The table lists 8 point defects in crystals that contain oxygen. For each one it gives the gap between filled and empty levels and maximum atomic spin moment. All values were calculated with optB88-vdW in SIESTA 5.4.2. Before these calculations, the structures were relaxed with a different method, r2SCAN.

```
crystal   crystal structure                            defect  gap between filled and empty levels (eV)  max. spin moment of an atom (μB)
SrTiO3               I4/mcm         K-doped, cell of 40 atoms                                     0.000                               0.4
La2Si2O7             P2_1/m         N-doped, cell of 44 atoms                                     0.606                               0.9
MgO               rock salt        Ag-doped, cell of 32 atoms                                     0.000                               0.4
BiVO4                I4_1/a         W-doped, cell of 24 atoms                                     0.000                               0.3
BPO4                    I-4        Si-doped, cell of 30 atoms                                     0.174                               0.4
CrFeO3                  R-3        Cd-doped, cell of 40 atoms                                     0.000                               3.8
Nb2O5                  Pbam  F interstitial, cell of 29 atoms                                     0.745                               0.8
K3TaO8                I-42m        Ti-doped, cell of 48 atoms                                     0.099                               0.1
```

Gap between filled and empty levels and maximum atomic spin moment seem unrelated in this set of crystals. Neither follows the other in a clear way.